## Band gap and effective electron mass across a set of crystals that contain nitrogen

None of the values in this table are measured. The band gap and effective electron mass of these 6 crystals that contain nitrogen come from r2SCAN calculations carried out in VASP. One column is not a result of the calculations at all: the mean atomic mass is given by the formula.

<table>
<tr><th>crystal</th><th>structure</th><th>band gap (eV)</th><th>electron mass (mₑ)</th><th>mean atomic mass (u)</th></tr>
<tr><td>AlB2N3</td><td>Cmc2_1</td><td>4.98</td><td>0.8</td><td>15.10</td></tr>
<tr><td>Na4P3C4N</td><td>Pmm2</td><td>2.09</td><td>1.2</td><td>20.58</td></tr>
<tr><td>CuCNO</td><td>Cm</td><td>2.47</td><td>1.3</td><td>26.39</td></tr>
<tr><td>ScGaIn2N4</td><td>C2/m</td><td>1.31</td><td>0.1</td><td>50.04</td></tr>
<tr><td>AlIn3N4</td><td>Pc</td><td>0.82</td><td>0.1</td><td>53.43</td></tr>
<tr><td>RbTaN2</td><td>R-3m</td><td>1.32</td><td>0.5</td><td>73.61</td></tr>
</table>

In most cases, going to a crystal with a larger effective electron mass also brings a larger band gap. A counterexample is Na4P3C4N, which has a larger effective electron mass than AlB2N3 (1.2 mₑ against 0.8 mₑ) and still a band gap that is smaller (2.09 eV against 4.98 eV). Of all the crystals listed, AlB2N3 has the largest band gap (4.98 eV) and AlIn3N4 the smallest (0.82 eV). Calculations of this kind do not show whether all of these crystals can be made. Some of them exist only on paper.